The table below lists maximum zone-centre phonon frequency without LO shift, formation energy and minimum optical phonon frequency for 10 crystals of three elements. All values were calculated at the SevenNet-l3i5+D3(BJ) level with SevenNet.

```json
[
  {"crystal": "LuScO3 (P3m1)", "max. phonon at Γ, no LO shift (cm⁻¹)": 538.37, "formation energy (eV/atom)": -3.6196, "min. optical phonon at Γ (cm⁻¹)": 143.97},
  {"crystal": "LaLuO3 (P3m1)", "max. phonon at Γ, no LO shift (cm⁻¹)": 516.54, "formation energy (eV/atom)": -3.5665, "min. optical phonon at Γ (cm⁻¹)": 93.35},
  {"crystal": "LuAl3O6 (R-3)", "max. phonon at Γ, no LO shift (cm⁻¹)": 781.98, "formation energy (eV/atom)": -3.1688, "min. optical phonon at Γ (cm⁻¹)": 109.49},
  {"crystal": "BaTa2O6 (Pbam)", "max. phonon at Γ, no LO shift (cm⁻¹)": 810.21, "formation energy (eV/atom)": -3.0437, "min. optical phonon at Γ (cm⁻¹)": 49.08},
  {"crystal": "KNbS3 (R3m)", "max. phonon at Γ, no LO shift (cm⁻¹)": 407.11, "formation energy (eV/atom)": -1.0649, "min. optical phonon at Γ (cm⁻¹)": 54.71},
  {"crystal": "Sn3CO8 (R3m)", "max. phonon at Γ, no LO shift (cm⁻¹)": 1160.40, "formation energy (eV/atom)": -0.9451, "min. optical phonon at Γ (cm⁻¹)": -209.45},
  {"crystal": "Zn4CdS5 (R3m)", "max. phonon at Γ, no LO shift (cm⁻¹)": 338.33, "formation energy (eV/atom)": -0.8234, "min. optical phonon at Γ (cm⁻¹)": 35.97},
  {"crystal": "Zn2Al2Se5 (P-3m1)", "max. phonon at Γ, no LO shift (cm⁻¹)": 455.90, "formation energy (eV/atom)": -0.6571, "min. optical phonon at Γ (cm⁻¹)": -73.77},
  {"crystal": "CaIn2Te4 (I-4)", "max. phonon at Γ, no LO shift (cm⁻¹)": 174.07, "formation energy (eV/atom)": -0.5868, "min. optical phonon at Γ (cm⁻¹)": 41.59},
  {"crystal": "ZnB2I8 (P-3m1)", "max. phonon at Γ, no LO shift (cm⁻¹)": 617.31, "formation energy (eV/atom)": -0.3078, "min. optical phonon at Γ (cm⁻¹)": -42.84}
]
```

Of the crystals listed, ZnB2I8 has the highest formation energy, at -0.3078 eV/atom, and LuScO3 the lowest, at -3.6196 eV/atom. There is a tendency for the formation energy to be lower in crystals whose minimum optical phonon frequency is higher, with some exceptions. A counterexample is CaIn2Te4 against Sn3CO8: its minimum optical phonon frequency is higher (41.59 cm⁻¹ against -209.45 cm⁻¹), but its formation energy of -0.5868 eV/atom is higher than the -0.9451 eV/atom of Sn3CO8. Averaged over the 3 crystals that contain lutetium, the formation energy is -3.4516 eV/atom, against -1.0613 eV/atom for the remaining crystals.

Where the table lists a negative phonon frequency, that frequency is imaginary, and the corresponding structure is not stable in this form.